The following minimum direct gaps of 13 crystals that contain hafnium were calculated with GPAW 26.7.0 at the HSE06@PBE level. The geometries were relaxed with PBE prior to these calculations. The mean atomic mass needs no calculation of the crystal and is derived from the formula alone.

```
crystal             structure  minimum direct gap (eV)  mean atomic mass (u)
HfSi2GeN4O2                P1                      5.1                 39.53
HfSiO4                  F-43m                      6.4                 45.10
Hf2SiPbO8               I-4m2                      3.7                 60.02
Ba3Zr2HfO9             P4/mmm                      5.3                 61.13
SrHfO3                 I4/mcm                      5.9                 62.82
ZrHf3O8                 I-42m                      6.4                 62.89
KHf2BiO6                 Amm2                      5.2                 70.11
Ba2Hf2N3F3              P-4m2                      3.6                 73.07
HfZnP2                    R3m                      2.4                 76.45
HfPbO3       cubic perovskite                      3.5                 86.74
HfPbSO2                P4/mmm                      2.1                 89.95
HfGeSn2As4                 Cm                      1.2                 98.53
HfPtSi           half-Heusler                      2.7                133.89
```

As a rule, though not strictly, the mean atomic mass falls as the minimum direct gap rises in this table. Compare ZrHf3O8 with HfSi2GeN4O2: the minimum direct gap is 6.4 eV against 5.1 eV, while the mean atomic mass is 62.89 u against 39.53 u, so the mean atomic mass of ZrHf3O8 is higher despite its larger minimum direct gap. Averaged over the 9 crystals that contain oxygen, the minimum direct gap is 4.8 eV, compared with 2.5 eV for the rest.